For 14 crystals of space group P3m1, the volume per atom and density were calculated with r2SCAN using the unnamed plane-wave code, and the results are given below.

| crystal | volume per atom (Å³) | density (g/cm³) |
|---|---|---|
| Mg4Zn3NiO8 | 11.76 | 4.235 |
| CoPt2W2Si4 | 15.74 | 10.889 |
| HfMoN | 13.69 | 11.664 |
| HfWCN | 11.18 | 14.415 |
| SiGe3 | 22.03 | 4.635 |
| Ga4AsP3 | 20.85 | 4.447 |
| CoNiAsP | 12.90 | 7.192 |
| AlGa2InSb4 | 30.53 | 5.224 |
| MgZnSe2 | 24.52 | 4.192 |
| GaInB2N4 | 9.50 | 5.726 |
| HfWMoC3 | 10.97 | 12.473 |
| AlSbAsN | 20.80 | 4.745 |
| Sr3SiSe | 34.61 | 3.550 |
| LaY2ScO6 | 13.61 | 5.584 |

As a tendency, the volume per atom decreases as the density increases, so crystals with a higher density mostly show a smaller volume per atom. CoPt2W2Si4 and Mg4Zn3NiO8 break the pattern. The density is 10.889 g/cm³ for CoPt2W2Si4 and 4.235 g/cm³ for Mg4Zn3NiO8, yet the volume per atom of CoPt2W2Si4, 15.74 Å³, is larger than the 11.76 Å³ of Mg4Zn3NiO8. Although the atoms of CoPt2W2Si4 take up more room than those of Mg4Zn3NiO8, CoPt2W2Si4 has the higher density. The reason is the mean atomic mass, which is 103 u for CoPt2W2Si4 and only 30 u for Mg4Zn3NiO8. A similar density does not mean a similar volume per atom here: Mg4Zn3NiO8 and MgZnSe2 have 4.235 g/cm³ and 4.192 g/cm³, but 11.76 Å³ and 24.52 Å³. Some of the crystals considered here exist only on paper, and the calculations do not show whether all of them can be made.